In UPET 0.3.1, we ran PET-MAD-S 1.6+D3(BJ) calculations on 6 crystals that contain oxygen. The table holds the resulting Young's modulus, Debye temperature and mean nearest-neighbour distance.

```json
[
  {"crystal": "SrTiO3", "structure": "cubic perovskite", "Young's modulus (GPa)": 290.28, "elastic Debye temperature (K)": 693, "mean nearest-neighbour distance (Å)": 2.108},
  {"crystal": "SrZrO3", "structure": "cubic perovskite", "Young's modulus (GPa)": 239.94, "elastic Debye temperature (K)": 580, "mean nearest-neighbour distance (Å)": 2.237},
  {"crystal": "SrO", "structure": "rock salt", "Young's modulus (GPa)": 150.50, "elastic Debye temperature (K)": 446, "mean nearest-neighbour distance (Å)": 2.572},
  {"crystal": "ZnO", "structure": "wurtzite", "Young's modulus (GPa)": 110.15, "elastic Debye temperature (K)": 389, "mean nearest-neighbour distance (Å)": 1.963},
  {"crystal": "ZrHfMo4O16", "structure": "C2/m", "Young's modulus (GPa)": 64.22, "elastic Debye temperature (K)": 326, "mean nearest-neighbour distance (Å)": 1.784},
  {"crystal": "V2AuSbO7", "structure": "C2", "Young's modulus (GPa)": 57.90, "elastic Debye temperature (K)": 278, "mean nearest-neighbour distance (Å)": 1.757}
]
```

If you compare the mean nearest-neighbour distance and the Debye temperature column, you will see that a larger mean nearest-neighbour distance mostly goes with a higher Debye temperature. One exception is SrO, whose mean nearest-neighbour distance of 2.572 Å is larger than the 2.108 Å of SrTiO3, whilst its Debye temperature, 446 K, is lower than 693 K. The largest mean nearest-neighbour distance in the table belongs to SrO and the smallest mean nearest-neighbour distance to V2AuSbO7.